# Computed electron affinity and ionisation energy of films that contain aluminium

For 16 films that contain aluminium, electron affinity and ionisation energy were calculated with PBE+D3(BJ) in CP2K 2026.2 and are tabulated below. The underlying crystal structures were obtained by relaxation with PBE.

```
crystal             crystal structure    film  electron affinity (eV)  ionisation energy (eV)
AlGaO3(11-20)                     R-3   7.4 Å                   4.973                    7.14
LiAlS2(11-20)                     R3m   3.8 Å                   3.107                    6.66
AlInO3(11-20)                     R3c   5.2 Å                   5.013                    6.49
Al3PN2(110)                    Cmc2_1  10.1 Å                   3.584                    5.79
Al5P4N(100)                      Imm2   7.5 Å                   4.151                    5.65
Al3As2P(11-20)                   P3m1  10.0 Å                   4.639                    5.54
Al2Ga2InAs5(010)                   Cm   4.1 Å                   3.626                    5.35
Al2Ga3As3P2(11-20)                R3m   8.0 Å                   4.092                    5.24
AlIn2As3(11-20)                  P3m1   4.3 Å                   3.462                    5.19
Al3SbAsP(010)                    Imm2   4.1 Å                   3.751                    5.15
Al3Ga2SbAs4(11-20)                R3m   8.3 Å                   3.950                    4.96
Al2In3Sb3As2(100)                Imm2   4.4 Å                   3.895                    4.94
Al3Ga2Sb5(010)                     Cm   6.6 Å                   4.754                    4.85
Al2Ga2C3(11-20)                  R-3m   8.4 Å                   3.929                    4.78
GaAlSb2(11-20)                    R3m   6.6 Å                   4.663                    4.74
Ba2AlSb(010)                     Amm2   5.2 Å                   2.087                    2.21
```

- Sorting by electron affinity reveals no consistent pattern in the ionisation energy.
- The mean ionisation energy is 4.47 eV for the 6 crystals that contain antimony and 5.78 eV for all others.
- The ionisation energy is highest for AlGaO3(11-20), at 7.14 eV, and lowest for Ba2AlSb(010), at 2.21 eV.